### Computed volume per atom and density of crystals of space group C2/m

The table lists the volume per atom and density of 7 crystals of space group C2/m, calculated with PBEsol in VASP. No calculation is needed for the mean atomic mass, which is fixed by the formula.

```
crystal,volume per atom (Å³),mean atomic mass (u),density (g/cm³)
Bi4Te3,33.79,174.10,8.557
La4B2N5,14.54,58.84,6.721
Mg2Ge3,18.98,53.30,4.664
CaHfH6,7.60,28.08,6.137
ZrHfW2C4,11.18,85.68,12.730
YSc2Al3N6,10.45,28.65,4.489
Li7InO4,12.56,18.95,2.505
```

The mean atomic mass mostly increases along with the density, with some exceptions. One exception is CaHfH6 compared with Mg2Ge3. Its density of 6.137 g/cm³ exceeds the 4.664 g/cm³ of Mg2Ge3, while its mean atomic mass of 28.08 u is lower than the 53.30 u of Mg2Ge3. Mg2Ge3 is less dense than CaHfH6 although its atoms are heavier. The reason is the volume per atom, which is 18.98 Å³ for Mg2Ge3 against 7.60 Å³ for CaHfH6. At 12.730 g/cm³, the density of ZrHfW2C4 is the highest in the set. The density of Li7InO4, 2.505 g/cm³, is the lowest.